We calculated the maximum atomic orbital moment and net spin moment per atom of 8 films that contain iron. The method was PBEsol+SOC. The calculations ran in VASP. The structures used here come from an earlier relaxation with PBEsol.

| crystal | crystal structure | film | max. orbital moment of an atom (μB) | net moment per atom (μB) |
|---|---|---|---|---|
| FeCoNi(0001) | – | 12 Å, Fe at the surface | 0.079 | 1.6 |
| Mn2Fe5Si7(110) | – | 14 Å, Mn at the surface | 0.027 | 0.2 |
| Al3Fe4(001) | – | 10 Å, Al at the surface | 0.051 | 1.1 |
| FeSbTe(001) | P2_1/c | 5.9 Å | 0.087 | 0.4 |
| FeNi(110) | P4/mmm | 7.0 Å | 0.073 | 1.7 |
| Fe2Si(11-20) | P-3m1 | 3.9 Å | 0.043 | 1.3 |
| FeNi3(311) | Cu3Au type | 4.2 Å | 0.083 | 1.2 |
| AlFe4Si2(001) | – | 10 Å, Si at the surface | 0.053 | 1.2 |

FeSbTe(001) has the largest maximum atomic orbital moment, with 0.087 μB. Mn2Fe5Si7(110) has the smallest, with 0.027 μB. Sort the crystals by net spin moment per atom. The maximum atomic orbital moment then follows no clear trend. The mean maximum atomic orbital moment is 0.041 μB for the 3 crystals that contain silicon. It is 0.075 μB for the others.